## Crystals that contain tellurium and their shear modulus, mean nearest-neighbour distance, elastic constant C33 and elastic constant C12

The table lists the shear modulus, mean nearest-neighbour distance, elastic constant C33 and elastic constant C12 of 10 crystals that contain tellurium. All values were calculated with PBE in VASP.

```
crystal,structure,shear modulus (GPa),mean nearest-neighbour distance (Å),C33 (GPa),C12 (GPa)
CaTiTeO2,P3m1,29.9,2.22,131,76
Pb2TeSe,P4/mmm,25.2,3.20,108,43
YTe,WC type,34.8,3.12,130,40
Cd2TeSe,R3m,14.0,2.73,67,30
BeTe,wurtzite,40.0,2.45,132,32
SnPbTeS,R3m,9.0,3.02,40,27
MgCd3Te4,P3m1,12.6,2.85,60,28
MgHg2Te2Se,P3m1,12.6,2.75,60,28
MgCdTe2,R3m,12.8,2.83,57,27
Zn2TeSe,P3m1,23.4,2.54,96,35
```

The largest value of the shear modulus is 40.0 GPa, for BeTe. The smallest is 9.0 GPa, for SnPbTeS. The elastic constant C33 and the shear modulus tend to rise together. A higher elastic constant C33 mostly goes with a higher shear modulus. MgCd3Te4 is an exception. Its elastic constant C33 is higher than that of MgCdTe2 (60 GPa against 57 GPa). But its shear modulus is lower: 12.6 GPa against 12.8 GPa. Among the crystals, 3 contain magnesium. On average, their shear modulus is 12.7 GPa. The remaining crystals average 25.2 GPa.

Calculations like these cannot tell whether every crystal here can be made. Some are known only on paper.